A comparison of mean nearest-neighbour distances in crystals that contain silicon

In the following table, 13 crystals that contain silicon are compared by their mean nearest-neighbour distances. These values come from calculations with PET-OMat-S in UPET. The mean atomic mass does not come from the calculations, since it is fixed by the chemical formula.

```
crystal,structure,mean nearest-neighbour distance (Å),mean atomic mass (u)
Si6GeC5,C2,1.86,25.1
WSiGe,Fdd2,2.63,94.9
In2Si2O7,C2/m,1.73,36.2
Zr2TiVSi4,Pmm2,2.60,49.2
ZrSiH3,Cmcm,1.87,24.5
CoNiPdIrSi8,R3m,2.37,53.4
Si11Ge,C2,2.37,31.8
NiCuSi,half-Heusler,2.35,50.1
Si3C,P2/m,1.96,24.1
SiO2,C2/c,1.63,20.0
Pt7IrSi8,Pm,2.42,111.4
Si2SnC,Pmn2_1,2.09,46.7
SiGe5Sb8,Pm,2.72,97.5
```

There is a general tendency for the mean nearest-neighbour distance and the mean atomic mass to rise together, so a larger mean nearest-neighbour distance usually comes with a higher mean atomic mass. An exception is Si3C: its mean nearest-neighbour distance is larger than that of In2Si2O7 (1.96 Å against 1.73 Å), yet its mean atomic mass is lower (24.1 u against 36.2 u).